# Crystals of space group Pm that contain phosphorus: density, lattice parameter b and band gap

Below are 13 crystals of space group Pm that contain phosphorus with their density, lattice parameter b and band gap. The values come from PBEsol calculations run in SIESTA.

<table>
<tr><th>crystal</th><th>density (g/cm³)</th><th>b (Å)</th><th>band gap (eV)</th></tr>
<tr><td>Ta3NbP4</td><td>10.00</td><td>3.2973</td><td>0.0</td></tr>
<tr><td>Al5InP4N2</td><td>3.14</td><td>3.6899</td><td>0.4</td></tr>
<tr><td>SiGe5P8</td><td>3.34</td><td>3.7607</td><td>0.0</td></tr>
<tr><td>AlIn5B2P8</td><td>4.28</td><td>3.8725</td><td>0.2</td></tr>
<tr><td>GaAlP2</td><td>3.20</td><td>3.8803</td><td>1.5</td></tr>
<tr><td>ScAl2GaP4</td><td>2.79</td><td>3.9226</td><td>1.4</td></tr>
<tr><td>AlGaIn5BP8</td><td>4.31</td><td>3.9715</td><td>0.5</td></tr>
<tr><td>In3P2N</td><td>5.27</td><td>3.9725</td><td>0.0</td></tr>
<tr><td>Ga2In2AsP3</td><td>4.68</td><td>4.0633</td><td>0.2</td></tr>
<tr><td>In5BSbAs4P</td><td>5.44</td><td>4.1649</td><td>0.0</td></tr>
<tr><td>AlIn3As3P</td><td>4.94</td><td>4.2128</td><td>0.4</td></tr>
<tr><td>AlIn5SbAs4P</td><td>5.16</td><td>4.2928</td><td>0.0</td></tr>
<tr><td>GaIn5SbAs4P</td><td>5.36</td><td>4.2961</td><td>0.0</td></tr>
</table>

Where the density is higher, the band gap is mostly smaller. Compare AlIn3As3P with SiGe5P8. With 4.94 g/cm³ against 3.34 g/cm³, AlIn3As3P has the higher density. Its band gap, however, is larger, at 0.4 eV against 0.0 eV. At one end of the density column stands Ta3NbP4 with 10.00 g/cm³. At the other end stands ScAl2GaP4 with 2.79 g/cm³. With 3.14 g/cm³ and 3.20 g/cm³, Al5InP4N2 and GaAlP2 have almost equal densities. Their band gaps, 0.4 eV and 1.5 eV, are clearly apart. Taken as a group, the 7 crystals that contain aluminium have a mean density of 3.97 g/cm³. The remaining crystals have a mean of 5.68 g/cm³.

Band gaps from PBEsol usually fall short of measured values.